**Calculated band gap and mean nearest-neighbour distance of crystals of space group Ima2**

Using SIESTA 5.4.2 and LDA, we calculated the band gap and mean nearest-neighbour distance for 14 crystals of space group Ima2, and the table shows the results. The average atomic mass comes from the chemical formula rather than from the calculations.

```json
[
  {"crystal": "SiGeO4", "band gap (eV)": 4.12, "mean atomic mass (u)": 27.5, "mean nearest-neighbour distance (Å)": 1.6505},
  {"crystal": "HfSiO4", "band gap (eV)": 5.11, "mean atomic mass (u)": 45.1, "mean nearest-neighbour distance (Å)": 1.7113},
  {"crystal": "Ga2PN", "band gap (eV)": 0.00, "mean atomic mass (u)": 46.1, "mean nearest-neighbour distance (Å)": 2.0644},
  {"crystal": "Ca2In2O5", "band gap (eV)": 1.11, "mean atomic mass (u)": 43.3, "mean nearest-neighbour distance (Å)": 2.1130},
  {"crystal": "CdZnS2", "band gap (eV)": 1.52, "mean atomic mass (u)": 60.5, "mean nearest-neighbour distance (Å)": 2.3603},
  {"crystal": "TiCoMo", "band gap (eV)": 0.00, "mean atomic mass (u)": 67.6, "mean nearest-neighbour distance (Å)": 2.4501},
  {"crystal": "Mg2SeS", "band gap (eV)": 2.71, "mean atomic mass (u)": 39.9, "mean nearest-neighbour distance (Å)": 2.4748},
  {"crystal": "NbCoMo", "band gap (eV)": 0.00, "mean atomic mass (u)": 82.6, "mean nearest-neighbour distance (Å)": 2.4861},
  {"crystal": "AlIn3SbAsP2", "band gap (eV)": 0.21, "mean atomic mass (u)": 78.8, "mean nearest-neighbour distance (Å)": 2.4961},
  {"crystal": "PbSeS", "band gap (eV)": 0.00, "mean atomic mass (u)": 106.1, "mean nearest-neighbour distance (Å)": 2.5332},
  {"crystal": "CdHgSeS", "band gap (eV)": 0.00, "mean atomic mass (u)": 106.0, "mean nearest-neighbour distance (Å)": 2.5488},
  {"crystal": "Cs2CoAsI", "band gap (eV)": 0.00, "mean atomic mass (u)": 105.3, "mean nearest-neighbour distance (Å)": 2.7966},
  {"crystal": "Cs2NiAsI", "band gap (eV)": 0.00, "mean atomic mass (u)": 105.3, "mean nearest-neighbour distance (Å)": 2.8215},
  {"crystal": "Cs2MgAsI", "band gap (eV)": 1.00, "mean atomic mass (u)": 98.4, "mean nearest-neighbour distance (Å)": 3.0338}
]
```

Look down the table and a trend appears: crystals whose mean nearest-neighbour distance is larger usually have a mean atomic mass that is higher. Cs2MgAsI and PbSeS go against this trend. Cs2MgAsI has the larger mean nearest-neighbour distance (3.0338 Å against 2.5332 Å), yet its mean atomic mass is lower, at 98.4 u against 106.1 u. A similar mean nearest-neighbour distance does not guarantee a similar mean atomic mass. Mg2SeS and NbCoMo are close in mean nearest-neighbour distance (2.4748 Å and 2.4861 Å) yet differ clearly in mean atomic mass (39.9 u and 82.6 u).

Band gaps calculated with LDA usually come out smaller than measured ones.